# Computed surface energy, density of states near the Fermi level and work function for films with (010) faces

The surface energy, density of states near the Fermi level and work function of 11 films with (010) faces were calculated with PBE in VASP, and the results are collected in the following table.

| crystal | crystal structure | film | surface energy (J/m²) | DOS within 0.2 eV of the Fermi level (states/eV per atom) | work function (eV) |
|---|---|---|---|---|---|
| NiPdSi2(010) | P2_1/m | 3.4 Å | 1.43 | 0.53 | 4.566 |
| HfNbO4(010) | Pmmn | 3.6 Å | 0.68 | 0.21 | 3.445 |
| CaSb2(010) | P2_1/m | 8.6 Å | 0.46 | 0.49 | 3.781 |
| VW2N3(010) | Amm2 | 5.7 Å | 2.11 | 0.63 | 4.495 |
| Al3Ga(010) | C2/m | 14.6 Å | 0.80 | 0.40 | 4.122 |
| TiMo4(010) | Fmmm | 4.5 Å | 2.56 | 1.34 | 4.490 |
| Pt2SiGe(010) | Pmc2_1 | 12.1 Å | 1.59 | 0.45 | 4.623 |
| CdAg2(010) | Immm | 8.3 Å | 0.79 | 0.36 | 4.096 |
| AlNiCu(010) | Imm2 | 9.8 Å | 1.82 | 0.52 | 4.381 |
| ZrNi(010) | Cmcm | 15.0 Å | 1.57 | 0.91 | 3.612 |
| Fe3Pd(010) | Cmmm | 4.2 Å | 1.78 | 0.89 | 4.752 |

Surface energy and density of states near the Fermi level are positively correlated in this set: crystals whose surface energy is higher mostly have a higher density of states near the Fermi level. Compared with ZrNi(010), AlNiCu(010) combines a higher surface energy (1.82 J/m² versus 1.57 J/m²) with a lower density of states near the Fermi level (0.52 states/eV per atom versus 0.91 states/eV per atom), contrary to the tendency stated above. No crystal in the table exceeds the density of states near the Fermi level of TiMo4(010) (1.34 states/eV per atom), and none falls below that of HfNbO4(010) (0.21 states/eV per atom).